The following table gathers 9 films with (10-11) faces. For each of them, the density of states near the Fermi level, work function, surface energy and mean nearest-neighbour distance were obtained by calculation with PBEsol in the unnamed plane-wave code.

```
crystal,crystal structure,film,DOS within 0.2 eV of the Fermi level (states/eV per atom),work function (eV),surface energy (J/m²),mean nearest-neighbour distance (Å)
Ta2N(10-11),P-31m,10.0 Å,0.63,3.71,3.17,2.0862
Ta6V7(10-11),R-3m,4.3 Å,1.55,4.19,3.00,2.4615
HfB2(10-11),P6/mmm,6.4 Å,0.29,4.20,3.27,1.9775
TiB2(10-11),P6/mmm,8.1 Å,0.25,4.64,3.48,1.9102
VB2(10-11),P6/mmm,7.8 Å,0.37,4.72,2.49,1.8675
Fe2Ni3(10-11),R-3m,4.3 Å,1.30,4.74,2.74,2.3151
GeSb2Te4(10-11),R-3m,3.8 Å,0.51,4.89,0.43,2.8797
Ni4Pd(10-11),R-3m,6.6 Å,1.66,4.91,2.32,2.3942
Pt4Os(10-11),R-3m,7.1 Å,1.33,5.63,2.34,2.6283
```

As a broad tendency, the crystals with the higher surface energy are those with the smaller work function, but the tendency admits exceptions. The tendency does not hold for TiB2(10-11) and Ta2N(10-11). Here the crystal with the higher surface energy, TiB2(10-11) (3.48 J/m² against 3.17 J/m²), has the larger work function: 4.64 eV against 3.71 eV. The comparison of Pt4Os(10-11) with GeSb2Te4(10-11) likewise runs against the trend. The surface energy of Pt4Os(10-11) is higher (2.34 J/m² versus 0.43 J/m²), but its work function of 5.63 eV is larger than the 4.89 eV of GeSb2Te4(10-11).